# Shear modulus, minimum optical phonon frequency and longitudinal speed of sound across crystals of four elements

The table below lists the shear modulus, minimum optical phonon frequency and longitudinal speed of sound of 10 crystals of four elements, all calculated with PBEsol in the unnamed code.

<table>
<tr><th>crystal</th><th>shear modulus (GPa)</th><th>min. optical phonon at Γ (cm⁻¹)</th><th>longitudinal speed of sound (km/s)</th></tr>
<tr><td>TaNbVC3 (I4mm)</td><td>216.67</td><td>156.7</td><td>7.94</td></tr>
<tr><td>ScZnAlO4 (Imma)</td><td>85.85</td><td>129.3</td><td>8.01</td></tr>
<tr><td>Nb2VCN2 (I4mm)</td><td>162.40</td><td>103.3</td><td>8.40</td></tr>
<tr><td>TaWMo2N2 (P4mm)</td><td>167.28</td><td>96.2</td><td>6.43</td></tr>
<tr><td>ZnBe3SeS3 (R3m)</td><td>50.36</td><td>67.1</td><td>6.65</td></tr>
<tr><td>Ga6SbAsP4 (Cm)</td><td>46.65</td><td>63.6</td><td>5.40</td></tr>
<tr><td>Mg2GaAgS4 (I-42m)</td><td>19.55</td><td>60.4</td><td>5.15</td></tr>
<tr><td>Al6Cu3PtRu2 (P4/mmm)</td><td>71.39</td><td>59.2</td><td>5.79</td></tr>
<tr><td>AlPSe2S2 (C2)</td><td>14.72</td><td>58.9</td><td>3.60</td></tr>
<tr><td>Al2Ga3InSb6 (Cm)</td><td>27.70</td><td>39.9</td><td>4.11</td></tr>
</table>

The highest minimum optical phonon frequency in the table belongs to TaNbVC3 (156.7 cm⁻¹). The lowest belongs to Al2Ga3InSb6 (39.9 cm⁻¹). On the whole, longitudinal speed of sound and minimum optical phonon frequency rise together here. Where the longitudinal speed of sound is higher, the minimum optical phonon frequency is usually higher as well. For Nb2VCN2 and TaNbVC3, the longitudinal speed of sound is 8.40 km/s and 7.94 km/s, and the minimum optical phonon frequency is 103.3 cm⁻¹ and 156.7 cm⁻¹. Here the crystal with the higher longitudinal speed of sound has the lower minimum optical phonon frequency, against the tendency. The 3 crystals that contain gallium have a mean minimum optical phonon frequency of 54.6 cm⁻¹, and the rest have a mean of 95.8 cm⁻¹. These numbers do not show which of the crystals can be made. Some of them have so far only been described on paper.